Point defects in crystals that contain chromium, with calculated maximum atomic spin moment and density of states near the Fermi level

The table lists maximum atomic spin moment and density of states near the Fermi level for 13 point defects in crystals that contain chromium. All values were calculated with LDA in SIESTA. Geometries were not relaxed here. They were taken from a relaxation with PBEsol.

| crystal | crystal structure | defect | max. spin moment of an atom (μB) | DOS within 0.4 eV of the Fermi level (states/eV per atom) |
|---|---|---|---|---|
| TaCr3CN3 | P3m1 | P-doped, cell of 32 atoms | 0.00 | 0.50 |
| CrSi | P2_13 | H interstitial, cell of 33 atoms | 0.01 | 0.96 |
| NbCrWN3 | P3m1 | 25% Sb | 1.80 | 0.51 |
| Nb3CrS6 | P6_322 | N interstitial, cell of 41 atoms | 2.45 | 0.33 |
| Cr2NiO4 | spinel | Sb-doped, cell of 28 atoms | 2.73 | 0.48 |
| Cr2CuS4 | spinel | Pt-doped, cell of 28 atoms | 2.73 | 0.37 |
| Cr2FeS4 | spinel | Co-doped, cell of 28 atoms | 2.79 | 0.63 |
| Cr3NiSb4 | P-3m1 | 6.25% As | 2.85 | 0.71 |
| Cr4FeCuS8 | F-43m | 12.5% P | 2.89 | 0.63 |
| Cr5Te8 | C2/m | Cr interstitial, cell of 27 atoms | 3.04 | 0.49 |
| CrTe | NiAs type | 8.33% I | 3.46 | 0.68 |
| CrAu7 | Fm-3m | Au vacancy (next to 12 Au), cell of 31 atoms | 3.77 | 0.34 |
| MgCr5Se8 | F-43m | Cl-doped, cell of 28 atoms | 3.84 | 0.30 |

The highest density of states near the Fermi level is that of the H interstitial in CrSi, at 0.96 states/eV per atom. The lowest density of states near the Fermi level is that of Cl-doped MgCr5Se8, at 0.30 states/eV per atom. Density of states near the Fermi level says little about maximum atomic spin moment in this set. No clear pattern shows.